The change in volume per atom and distance to the site's neighbours of 10 point defects in crystals that contain tungsten are given in the table. All of them were obtained from calculations with PET-OMat-S+D3(BJ) in UPET 0.3.1.

| crystal | crystal structure | defect | change in volume (%) | mean distance to neighbours (Å) |
|---|---|---|---|---|
| WMo3Se2S6 | Pm | 8.33% Bi | 2.516 | 2.8618 |
| W4Se7S | Pm | 7.14% Bi | 2.093 | 2.8493 |
| WSe2 | P6_3/mmc | 25% Br, +1% biaxial strain in the (0001) plane | 1.710 | 2.7059 |
| W4SeS7 | P3m1 | As-doped, cell of 36 atoms | 0.112 | 2.5631 |
| CrWSe2S2 | P3m1 | As-doped, −2% biaxial strain in the (0001) plane, cell of 24 atoms | 0.020 | 2.4429 |
| W4TeSe4S3 | P3m1 | As-doped, cell of 36 atoms | -0.153 | 2.5629 |
| WMoSe4 | P-3m1 | As-doped, cell of 36 atoms | -0.233 | 2.5621 |
| WMo3TeSe7 | Cm | As-doped, cell of 24 atoms | -0.479 | 2.5656 |
| W2TeSe3 | P3m1 | 11.1% P | -0.734 | 2.4478 |
| W4Se5S3 | Cm | P-doped, cell of 24 atoms | -1.039 | 2.4495 |

The change in volume per atom is largest for WMo3Se2S6 with 8.33% Bi (2.516 %) and smallest for P-doped W4Se5S3 (-1.039 %). There is a tendency for a larger distance to the site's neighbours to go with a larger change in volume per atom. It is a tendency, not a strict rule. The tendency does not hold for As-doped WMo3TeSe7 and As-doped CrWSe2S2. Although As-doped WMo3TeSe7 has a larger distance to the site's neighbours (2.5656 Å against 2.4429 Å), its change in volume per atom (-0.479 %) is smaller than that of As-doped CrWSe2S2 (0.020 %). Averaged over the 3 crystals that contain tellurium, the change in volume per atom is -0.455 %. For the remaining crystals the mean is 0.740 %.